Here are 16 crystals of space group P-3m1, with their mean nearest-neighbour distance, Drude plasma energy and c-axis product of resistivity and mean free path as calculated with r2SCAN using the unnamed plane-wave code.

| crystal | mean nearest-neighbour distance (Å) | Drude plasma energy (eV) | c-axis product of resistivity and mean free path (×10⁻¹⁶ Ω m²) |
|---|---|---|---|
| CuRh | 2.5791 | 6.393 | 8.0 |
| LaAl2Sb2 | 2.8522 | 4.764 | 23.7 |
| HfMo2C3 | 2.2061 | 4.779 | 11.6 |
| Zr2NbN3 | 2.2545 | 7.990 | 8.7 |
| Al3NiRh2 | 2.5300 | 5.440 | 9.5 |
| Ti3C2N | 2.1334 | 5.093 | 19.2 |
| LaAl2Ge2 | 2.6744 | 4.380 | 74.8 |
| Zr3C2N | 2.3161 | 5.173 | 25.8 |
| Zr2TaC3 | 2.2902 | 5.205 | 13.7 |
| Ti2NbC3 | 2.1849 | 5.046 | 11.6 |
| ZrTi | 2.9376 | 3.423 | 24.9 |
| HfTaN2 | 2.2462 | 5.372 | 18.4 |
| SrAl2Ga2 | 2.7119 | 4.757 | 22.0 |
| Ta2VC3 | 2.1705 | 5.471 | 9.9 |
| Hf3C2N | 2.2811 | 5.472 | 26.5 |
| Ga3Ag2 | 2.6490 | 7.936 | 8.4 |

By and large, the larger the c-axis product of resistivity and mean free path, the lower the Drude plasma energy. Not every pair fits. With a c-axis product of resistivity and mean free path of 26.5 ×10⁻¹⁶ Ω m², Hf3C2N is ahead of HfMo2C3 at 11.6 ×10⁻¹⁶ Ω m², but its Drude plasma energy of 5.472 eV is higher than the 4.779 eV of HfMo2C3. Among the 3 crystals that contain titanium, the mean Drude plasma energy is 4.521 eV. For all the others it is 5.626 eV.